### Computed mean nearest-neighbour distance, surface energy and work function across films with (100) faces

Calculated mean nearest-neighbour distance, surface energy and work function for 6 films with (100) faces (r2SCAN, VASP 6.6.1).

```
crystal	crystal structure	film	mean nearest-neighbour distance (Å)	surface energy (J/m²)	work function (eV)
PtRu(100)	Pmn2_1	5.4 Å	2.54	2.59	4.96
Ti2Cu(100)	I4/mmm	5.8 Å	2.68	2.23	3.55
OsS2(100)	Pnnm	9.0 Å	2.22	2.21	4.94
OsSb2(100)	Pnnm	14.9 Å	2.61	2.00	4.64
ZrSiS(100)	P4/nmm	12.4 Å	2.57	1.71	4.58
NbAs2(100)	C2/m	4.1 Å	2.55	1.08	5.12
```

Of all entries, NbAs2(100) shows the largest work function (5.12 eV) and Ti2Cu(100) the smallest (3.55 eV). The mean nearest-neighbour distance broadly runs against the work function: a larger work function usually comes with a smaller mean nearest-neighbour distance. Against the trend, NbAs2(100) has a mean nearest-neighbour distance of 2.55 Å, larger than the 2.22 Å of OsS2(100), even though its work function of 5.12 eV is larger than the 4.94 eV of OsS2(100).